Below are the mean nearest-neighbour distance and band gap for 7 films that contain aluminium. All values come from PBEsol calculations that I ran in VASP.

```
crystal,crystal structure,film,mean nearest-neighbour distance (Å),band gap (eV)
Al5InAs3P3(010),Cm,17.9 Å,2.3990,0.854
AlGaInSb3(100),Imm2,6.6 Å,2.6963,0.000
AlGa2SbAs2(100),Imm2,4.1 Å,2.4429,0.983
GaAlN2(001),–,"8 Å, Al at the surface",2.0331,2.242
Al5Ni(100),C2/m,13.3 Å,2.5722,0.000
SrAl2Si2(11-20),–,"8 Å, Sr at the surface",2.5990,0.377
Al2Ni(100),–,"8 Å, Al at the surface",2.4863,0.000
```

In general, a larger mean nearest-neighbour distance goes with a smaller band gap in this set, with some exceptions. I find that SrAl2Si2(11-20) and Al2Ni(100) break the tendency. SrAl2Si2(11-20) has the larger mean nearest-neighbour distance (2.5990 Å to 2.4863 Å), while its band gap, 0.377 eV, is larger than that of Al2Ni(100), 0.000 eV. The mean nearest-neighbour distance ranges from 2.0331 Å for GaAlN2(001) to 2.6963 Å for AlGaInSb3(100).